### Mean nearest-neighbour distance and maximum zone-centre phonon frequency without LO shift across crystals of space group Pmm2

The table lists the mean nearest-neighbour distance and maximum zone-centre phonon frequency without LO shift of 11 crystals of space group Pmm2, calculated with MACE-MPA-0 in MACE.

| crystal | mean nearest-neighbour distance (Å) | max. phonon at Γ, no LO shift (cm⁻¹) |
|---|---|---|
| Fe3Co2Ni7 | 2.500 | 261.8 |
| Ag2AuSn | 2.974 | 129.0 |
| YSc3Al2N6 | 2.146 | 686.9 |
| WSnO5 | 1.933 | 821.1 |
| ScNbPb2O6 | 2.065 | 708.0 |
| CoNiCu2 | 2.489 | 251.4 |
| Ba2HfTiO6 | 2.156 | 704.8 |
| Co6NiPt | 2.473 | 279.6 |
| Na2ZnGeO4 | 2.065 | 573.9 |
| CoPdGe2 | 2.461 | 215.6 |
| SnPb7 | 2.981 | 128.9 |

In terms of mean nearest-neighbour distance, SnPb7 (2.981 Å) and WSnO5 (1.933 Å) mark the two ends of the range. Crystals with a larger mean nearest-neighbour distance tend to have a lower maximum zone-centre phonon frequency without LO shift. The tendency does not hold for Fe3Co2Ni7 and CoPdGe2. Although Fe3Co2Ni7 has a larger mean nearest-neighbour distance (2.500 Å, against 2.461 Å for CoPdGe2), its maximum zone-centre phonon frequency without LO shift of 261.8 cm⁻¹ is higher than the 215.6 cm⁻¹ of CoPdGe2.